**Calculated values of band gaps across crystals that contain oxygen**

Using SIESTA at the LDA level, we calculated the band gaps of 9 crystals that contain oxygen. The results are tabulated below. The mean atomic mass column is taken from the formula rather than from the calculations.

```
crystal  structure  band gap (eV)  mean atomic mass (u)
CuWO4          P-1            0.0                  51.9
SiO2          Ama2            6.4                  20.0
La2O3         P321            1.2                  65.2
BiBrO       P4/nmm            2.0                 101.6
SiO2         I-42d            6.5                  20.0
SiO2      P4_32_12            5.8                  20.0
MgO      rock salt            4.7                  20.2
SiO2           R32            6.4                  20.0
BPO4           I-4            7.8                  17.6
```

The band gap and the mean atomic mass broadly move in opposite directions: crystals with a larger band gap mostly show a lower mean atomic mass. BiBrO and CuWO4 go against this tendency. BiBrO has the larger band gap (2.0 eV against 0.0 eV), yet its mean atomic mass is higher (101.6 u against 51.9 u). The largest band gap in the table belongs to BPO4, at 7.8 eV, and the smallest to CuWO4, at 0.0 eV. The mean band gap is 6.3 eV among the 4 crystals that contain silicon and 3.1 eV among the rest.